The table lists 11 crystals of space group P6_3/mmc that contain oxygen. For each one it gives the band gap, density and lattice parameter a. All values were calculated with r2SCAN+D3(BJ)-ATM in the unnamed code.

```
crystal  band gap (eV)  density (g/cm³)  a (Å)
WO2                1.1            10.39  2.812
GaCuO2             1.3             6.35  2.957
NbO2               0.0             5.57  2.959
LiO                2.9             2.43  3.096
Ga2O3              2.9             6.14  3.140
CuScO2             2.6             4.62  3.205
ScAuO2             2.2             8.30  3.226
RbScO2             1.6             4.13  3.257
YCuO2              3.0             5.04  3.522
LaAgO2             3.3             6.00  3.809
LaCuO2             2.8             5.42  3.840
```

The band gap ranges from 0.0 eV for NbO2 up to 3.3 eV for LaAgO2. Sort the crystals by band gap, and the lattice parameter a mostly climbs along with it. The tendency does not hold for LiO and RbScO2. With 2.9 eV against 1.6 eV, LiO has the larger band gap, but with 3.096 Å against 3.257 Å, its lattice parameter a is smaller.